Calculations with PBE, run in the unnamed plane-wave code, provide the volumes per atom of the 15 crystals that contain antimony below. The mean atomic mass listed here derives from the formula and needs no calculation.

| crystal | structure | volume per atom (Å³) | mean atomic mass (u) |
|---|---|---|---|
| YPtSb | half-Heusler | 24.163 | 135.2 |
| In2SbAs | I2_12_12_1 | 32.894 | 106.6 |
| LiLa2NiSb4 | P-4m2 | 25.150 | 103.8 |
| ScGaInSb3 | I4mm | 27.445 | 99.1 |
| InBSb2 | P-4m2 | 26.467 | 92.3 |
| ZrWSb2O2 | Cm | 22.321 | 91.8 |
| AuSbS3 | C2/c | 23.618 | 83.0 |
| Ga3SbAs2 | Imm2 | 25.717 | 80.1 |
| ZnAlCuSb2 | Pmmm | 21.903 | 79.9 |
| In3B4Sb4As3 | R3m | 22.925 | 78.5 |
| AlInSbN | P3m1 | 22.209 | 69.4 |
| Ga6Sb2AsP3 | C2 | 24.135 | 69.1 |
| AlGa3SbAs2P | Cm | 24.420 | 67.3 |
| GaB5Sb5As | Cm | 19.141 | 67.3 |
| AlB2Sb3P6 | P31m | 20.273 | 50.0 |

The table shows a tendency for the mean atomic mass to be higher when the volume per atom is larger. Against the trend, the mean atomic mass of AlGa3SbAs2P is lower than that of ZrWSb2O2, 67.3 u against 91.8 u, although its volume per atom is larger, 24.420 Å³ against 22.321 Å³. Among the crystals that contain indium, 5 in number, the volume per atom averages 26.388 Å³. Among the rest it averages 23.084 Å³. The volume per atom hardly differs between YPtSb and Ga6Sb2AsP3, at 24.163 Å³ and 24.135 Å³, while the mean atomic mass differs clearly, at 135.2 u and 69.1 u.